The maximum gap near the Fermi level, distance to the site's neighbours and change in volume per atom shown here for 7 point defects in crystals that contain magnesium were obtained by calculation, with PBE as the method and the unnamed code as the program.

```
crystal,crystal structure,defect,max. gap near the Fermi level (eV),mean distance to neighbours (Å),change in volume (%)
Mg2SiSnO6,R3,"B-doped, cell of 40 atoms",2.92,2.2214,1.4
MgS,rock salt,6.25% As,2.13,2.6732,1.3
Mg3Zn5O8,Cm,"Ga-doped, cell of 32 atoms",1.39,1.9107,0.9
MgZn3O4,Cm,"Al-doped, cell of 32 atoms",1.10,1.8203,-0.1
Mg2ZnO3,P-3m1,"N-doped, cell of 54 atoms",1.90,2.1569,0.5
ScAlMgO4,R3m,"Cd-doped, cell of 28 atoms",3.37,2.1318,4.2
MgGeO3,R-3,"Ag-doped, cell of 40 atoms",2.08,2.2669,2.2
```

If we compare the maximum gap near the Fermi level with the change in volume per atom, we find that the two rise together for the most part. One exception is B-doped Mg2SiSnO6 compared with Ag-doped MgGeO3. Although the maximum gap near the Fermi level of B-doped Mg2SiSnO6 is larger, at 2.92 eV against 2.08 eV, its change in volume per atom of 1.4 % is smaller than the 2.2 % of Ag-doped MgGeO3. Grouping by whether they contain zinc, we find a mean maximum gap near the Fermi level of 1.46 eV for the 3 that do and 2.62 eV for those that do not. Of all the crystals listed, Cd-doped ScAlMgO4 has the largest maximum gap near the Fermi level (3.37 eV) and Al-doped MgZn3O4 the smallest (1.10 eV).